Crystals that contain boron: volume per atom, density and band gap

Here we look at 13 crystals that contain boron. Their volume per atom, density and band gap were calculated with MS-B86bl, using VASP, and are collected in the table.

```
crystal            volume per atom (Å³)  density (g/cm³)  band gap (eV)
Ga3In4BSb8 (P3m1)                 30.82              5.6           0.00
InBSb2 (P3m1)                     26.01              5.9           0.00
Al2BP3 (P3m1)                     17.83              2.4           1.39
BAs (wurtzite)                    13.88              5.1           1.35
B4As3P (Cm)                       13.32              4.7           1.28
HfB (Cmcm)                        12.85             12.2           0.00
B2AsP (Cm)                        12.78              4.1           1.27
BP (wurtzite)                     11.76              3.0           1.33
NbB (Cmcm)                        11.38              7.6           0.00
TiB (Cmcm)                        10.67              4.6           0.00
AlBN2 (Pmn2_1)                     8.13              3.4           4.53
Ni2BC (C2/m)                       8.13              7.2           0.00
NiB (Cmcm)                         7.94              7.3           0.00
```

The density ranges from 2.4 g/cm³ for Al2BP3 up to 12.2 g/cm³ for HfB. On the whole, the band gap decreases as the density increases. Not every pair follows this. Although BAs has a higher density than B2AsP (5.1 g/cm³ against 4.1 g/cm³), its band gap is larger (1.35 eV against 1.27 eV). The 4 crystals that contain phosphorus have a mean density of 3.5 g/cm³. The others have a mean of 6.5 g/cm³.